**A computational survey of elastic constant C11, elastic constant C12 and formation energy in crystals that contain tellurium**

This table lists 10 crystals that contain tellurium together with their elastic constant C11, elastic constant C12 and formation energy, each computed with r2SCAN+D3(BJ) as implemented in the unnamed code.

```
crystal       structure  C11 (GPa)  C12 (GPa)  formation energy (eV/atom)
ZrTeSe            P-3m1      90.04      18.50                       -1.31
PtTeSe            P-3m1     171.81      56.67                       -0.40
In2TeSe             R3m      62.53      19.14                       -0.54
InGeTe3           P-31m      77.73      24.92                       -0.27
Mg4Hg2Te3Se3       P3m1      63.22      38.89                       -0.88
SrZrTeO2         P4/mmm     242.94     107.07                       -2.45
NbTeSe            P-3m1     116.89      26.41                       -0.71
Zn2Hg2TeSe2S        R3m      82.51      41.52                       -0.44
PdTeSe            P-3m1     134.83      57.76                       -0.31
Zn2Cd4TeS5         P3m1      93.86      47.72                       -0.81
```

The highest formation energy in the table belongs to InGeTe3 (-0.27 eV/atom), and the lowest to SrZrTeO2 (-2.45 eV/atom). Comparison of the formation energy with the elastic constant C11 reveals no consistent trend across these crystals.